Mean nearest-neighbour distance, formation energy and band gap calculated for crystals that contain selenium

Using VASP 6.6.1 with r2SCAN, we computed the mean nearest-neighbour distance, formation energy and band gap of 13 crystals that contain selenium, and the table reports the results.

\begin{tabular}{lrrrr}
\hline
crystal & structure & mean nearest-neighbour distance (Å) & formation energy (eV/atom) & band gap (eV) \\
\hline
Mg3ZnSe2S2 & Cmm2 & 2.430 & -1.381 & 3.0 \\
LiAlSe2 & R3m & 2.357 & -1.143 & 1.3 \\
Pb3Te2Se & C2/m & 3.154 & -0.558 & 0.9 \\
ZnCd3Te3Se & R3m & 2.701 & -0.591 & 0.9 \\
MgPb2TeSe2 & I4/mmm & 2.920 & -0.785 & 0.7 \\
LiNbSe3 & C2/m & 2.597 & -0.960 & 0.4 \\
TlCuSe2 & I-42d & 2.488 & -0.305 & 0.0 \\
CuSbSe2 & R3m & 2.494 & -0.019 & 0.0 \\
CdPb2Te2Se & I4mm & 3.011 & -0.503 & 0.0 \\
Cd3PtTeSe3 & P4/mmm & 2.806 & -0.377 & 0.0 \\
Mg3PtTe2Se2 & Pmmm & 2.763 & -0.764 & 0.0 \\
Sn5Te2Se3 & R-3m & 3.052 & -0.344 & 0.0 \\
Cd5Te4Se & I4/mmm & 2.932 & -0.428 & 0.0 \\
\hline
\end{tabular}

A larger band gap is mostly accompanied by a lower formation energy in this set, though not in every case. Pb3Te2Se runs against this trend. Its band gap is larger than that of LiNbSe3 (0.9 eV against 0.4 eV), yet its formation energy is higher (-0.558 eV/atom against -0.960 eV/atom).

The highest formation energy in the table belongs to CuSbSe2 (-0.019 eV/atom), and the lowest to Mg3ZnSe2S2 (-1.381 eV/atom). Taking only the 3 crystals that contain magnesium, the mean formation energy comes to -0.977 eV/atom. Over all other entries it is -0.523 eV/atom.